### Density, volume per atom and formation energy for crystals of three elements

Calculations with PBE in the unnamed code gave the density, volume per atom and formation energy shown here. The table contains 16 crystals of three elements.

```
crystal   structure  density (g/cm³)  volume per atom (Å³)  formation energy (eV/atom)
Mg6GaSb       P-6m2            3.200                  21.9                     -0.1078
Ti2Si3Ge         C2            4.769                  14.7                     -0.5049
NaAgO           R3m            5.087                  16.0                     -0.5261
Ga3AsP2        P4mm            5.156                  18.6                     -0.0393
Sc3Ga2N5       Immm            5.289                  10.8                     -1.1019
CoRuSi4      P4/mmm            5.413                  13.9                     -0.3647
Co8Si7Ge         Pm            6.482                  11.9                     -0.4752
Zn2NiO3       P-3m1            6.655                   9.9                     -1.0294
Ni3IrSi4     Pmc2_1            7.742                  12.9                     -0.5517
Ti2CdPb        Imma            8.687                  19.8                      0.0462
TaNbP2         Imm2            8.741                  15.9                     -1.0003
HfAlCu2        P4mm            9.086                  15.2                     -0.1986
Ta2Nb4C3       C2/m           10.064                  14.1                     -0.5872
CoIrSi2        P2_1           10.366                  12.3                     -0.5613
NaAu4Sb2       R-3m           10.679                  23.4                     -0.1264
TiPdPt2        P4mm           14.538                  15.5                     -0.4833
```

The formation energy ranges from -1.1019 eV/atom for Sc3Ga2N5 to 0.0462 eV/atom for Ti2CdPb. The volume per atom and the formation energy tend to rise together. Where the volume per atom is larger, the formation energy is mostly higher too. Against the trend, the formation energy of TaNbP2 is lower than that of Co8Si7Ge, at -1.0003 eV/atom against -0.4752 eV/atom. This holds although the volume per atom of TaNbP2 is larger, at 15.9 Å³ against 11.9 Å³. The volume per atom is almost equal for NaAgO (16.0 Å³) and TaNbP2 (15.9 Å³). The formation energy is -0.5261 eV/atom for NaAgO and -1.0003 eV/atom for TaNbP2.